We calculated Debye temperature, Poisson's ratio, bulk modulus and mean nearest-neighbour distance for 14 crystals that contain tin. The method was MACE-MPA-0 and the program was MACE 0.3.16. The results are collected in the table below.

```
crystal,structure,elastic Debye temperature (K),Poisson's ratio,bulk modulus (GPa),mean nearest-neighbour distance (Å)
SnPb3Te4,Cmmm,167.65,0.2735,38.1,3.25
SnPb3S4,Cmmm,210.66,0.2952,51.1,2.97
Sc3Mn3Sn2,P-6m2,244.37,0.2975,47.9,2.84
Ca12SiSn3O4,Im-3m,416.10,0.2083,60.1,2.62
NiCuAgSn,P2_1/m,228.64,0.3765,100.0,2.61
MgSnP,P4/nmm,277.40,0.3199,57.4,2.57
Si6GeSn,R3m,398.63,0.2862,76.6,2.42
Sr4TiSnO8,C2/m,459.80,0.2792,116.1,2.14
Si2GeSnPbC3,Pm,338.45,0.3213,102.2,2.04
Mg2SnO4,spinel,556.32,0.3012,147.8,2.02
Ti2Sn3O10,P4_2/mnm,573.98,0.2849,177.2,2.00
Ge3Sn3N8,R-3m,559.19,0.2621,180.3,2.00
HfSiGeSnO8,P-1,618.88,0.2688,211.1,1.87
Si2GeSnO8,Cmm2,800.60,0.2401,229.3,1.82
```

The Debye temperature and the mean nearest-neighbour distance tend to move in opposite directions. A crystal with a higher Debye temperature usually has a smaller mean nearest-neighbour distance. Ca12SiSn3O4 and MgSnP go against this tendency. Ca12SiSn3O4 has the higher Debye temperature of the two (416.10 K and 277.40 K), but its mean nearest-neighbour distance of 2.62 Å is larger than that of MgSnP, which is 2.57 Å. The highest Debye temperature in this set belongs to Si2GeSnO8, and the lowest Debye temperature belongs to SnPb3Te4. Their values are 800.60 K and 167.65 K.